### Crystals of space group P3m1, calculated elastic constant C12, Young's modulus and elastic constant C44

For 6 crystals of space group P3m1, the elastic constant C12, Young's modulus and elastic constant C44 were calculated with LDA, using VASP. The values are given in the table below.

<table>
<tr><th>crystal</th><th>C12 (GPa)</th><th>Young's modulus (GPa)</th><th>C44 (GPa)</th></tr>
<tr><td>ScAl4GaN6</td><td>131</td><td>233.8</td><td>66</td></tr>
<tr><td>Ni2PdPtSi2</td><td>190</td><td>140.4</td><td>58</td></tr>
<tr><td>ScGaN2</td><td>130</td><td>159.9</td><td>55</td></tr>
<tr><td>Ga3AsP2</td><td>50</td><td>130.1</td><td>46</td></tr>
<tr><td>Ga3As2P</td><td>47</td><td>121.3</td><td>43</td></tr>
<tr><td>In3AsP2</td><td>46</td><td>82.7</td><td>28</td></tr>
</table>

The lowest Young's modulus is obtained for In3AsP2, with 82.7 GPa, and the highest for ScAl4GaN6, with 233.8 GPa. Crystals with a higher Young's modulus mostly have a higher elastic constant C44 as well. This does not hold for ScGaN2 and Ni2PdPtSi2. The Young's modulus of ScGaN2 is higher (159.9 GPa against 140.4 GPa), but its elastic constant C44 is lower (55 GPa against 58 GPa).